Calculated band gap, formation energy, density and volume per atom for crystals of space group P-1 that contain phosphorus

Here you find calculated band gap, formation energy, density and volume per atom for 14 crystals of space group P-1 that contain phosphorus. The method is PBE, and the program is VASP 6.6.1.

```
crystal     band gap (eV)  formation energy (eV/atom)  density (g/cm³)  volume per atom (Å³)
ZrHfCoP             0.000                      -0.949              9.1                 16.43
Bi3PO7              2.167                      -1.403              8.3                 13.95
CoCuAs2P2           0.000                      -0.149              5.7                 16.11
Sr5Sb2PO12          0.000                      -2.170              5.3                 14.12
Sr5P3O12            0.000                      -2.302              4.8                 12.57
CoCuP4              0.000                      -0.227              4.7                 14.66
ZnAgP2HO7           2.604                      -1.697              4.1                 11.81
MnP4                0.420                      -0.396              4.1                 14.62
V2PbP4O14           0.160                      -2.182              4.0                 12.90
V2HgP4O14           0.000                      -2.083              4.0                 12.94
Li2BiPF12           2.542                      -2.439              3.7                 13.39
V2ZnP4O14           0.164                      -2.131              3.4                 11.99
KInBP2HO9           4.070                      -2.123              3.3                 12.60
NaZnP2HO7           4.425                      -1.982              3.2                 11.32
```

Crystals with a higher density tend to have a larger volume per atom as well. Not all crystals follow it. Sr5P3O12 has a higher density than Li2BiPF12, 4.8 g/cm³ versus 3.7 g/cm³. Its volume per atom, however, is smaller: 12.57 Å³ versus 13.39 Å³. Density in g/cm³ is 1.6605 times the mean atomic mass in u, divided by the volume per atom in Å³.